## Minimum direct gap and effective electron mass of crystals of space group P6_3/mmc: calculated values

We consider 12 crystals of space group P6_3/mmc. For each of them, minimum direct gap and effective electron mass were calculated with r2SCAN, using VASP.

\begin{tabular}{lrr}
\hline
crystal & minimum direct gap (eV) & electron mass (mₑ) \\
\hline
LiTaO2 & 2.11 & 1.6 \\
Ba3CaTa2O9 & 4.17 & 0.9 \\
Cs3CuS & 2.02 & 0.6 \\
AlAuO2 & 2.17 & 0.6 \\
AlAgO2 & 3.02 & 0.5 \\
InCuO2 & 1.16 & 0.5 \\
GaCuO2 & 2.15 & 0.5 \\
YAlO3 & 4.71 & 0.4 \\
ScZn4AlO7 & 2.40 & 0.3 \\
Li3P & 2.52 & 0.3 \\
GaCuS2 & 0.90 & 0.3 \\
SnO2 & 2.40 & 0.3 \\
\hline
\end{tabular}

Does the minimum direct gap follow the effective electron mass? For these crystals, no clear pattern emerges. Consider only the 4 crystals that contain copper. Their mean minimum direct gap comes to 1.56 eV. The remaining crystals give a mean of 2.94 eV.